Calculated values of the maximum atomic orbital moment and maximum atomic spin moment are presented for 10 point defects in crystals that contain oxygen. The calculations were carried out with VASP 6.6.1 at the PBEsol+SOC level. Structural relaxation was carried out beforehand at the r2SCAN level.

| crystal | crystal structure | defect | max. orbital moment of an atom (μB) | max. spin moment of an atom (μB) |
|---|---|---|---|---|
| Al2NiO4 | spinel | Sn-doped, cell of 56 atoms | 0.22 | 1.525 |
| YCuO2 | R-3m | Co-doped, cell of 28 atoms | 0.16 | 1.909 |
| LaAlO3 | R-3c | 25% Ru | 0.12 | 0.683 |
| MgMoO4 | C2/m | Cu-doped, cell of 24 atoms | 0.10 | 0.616 |
| BaFeO3 | P6_3/mmc | Co-doped, cell of 30 atoms | 0.06 | 3.569 |
| LiNbO3 | R3c | 25% Si | 0.05 | 0.942 |
| Cu2GeO4 | I4_1/amd | Si-doped, cell of 28 atoms | 0.03 | 0.554 |
| CaAl2O4 | P2_1/m | Sc-doped, cell of 28 atoms | 0.01 | 0.601 |
| Ba3MgTaNbO9 | P3m1 | Ba vacancy (site 1 of 3), cell of 29 atoms | 0.00 | 0.321 |
| Sr2In2O5 | Ima2 | P-doped, cell of 36 atoms | 0.00 | 0.333 |

In broad terms, the maximum atomic orbital moment tends to be larger where the maximum atomic spin moment is larger. One exception is Co-doped BaFeO3 relative to Sn-doped Al2NiO4. The maximum atomic spin moment is 3.569 μB for Co-doped BaFeO3 and 1.525 μB for Sn-doped Al2NiO4, but the maximum atomic orbital moment of Co-doped BaFeO3, 0.06 μB, is smaller than the 0.22 μB of Sn-doped Al2NiO4. A second counter-example is provided by LiNbO3 with 25% Si and Cu-doped MgMoO4, where LiNbO3 with 25% Si has the larger maximum atomic spin moment (0.942 μB and 0.616 μB, respectively) but its maximum atomic orbital moment is smaller (0.05 μB and 0.10 μB, respectively). Of the crystals considered, Co-doped BaFeO3 has the largest maximum atomic spin moment, at 3.569 μB, whereas the Ba vacancy in Ba3MgTaNbO9 has the smallest, at 0.321 μB.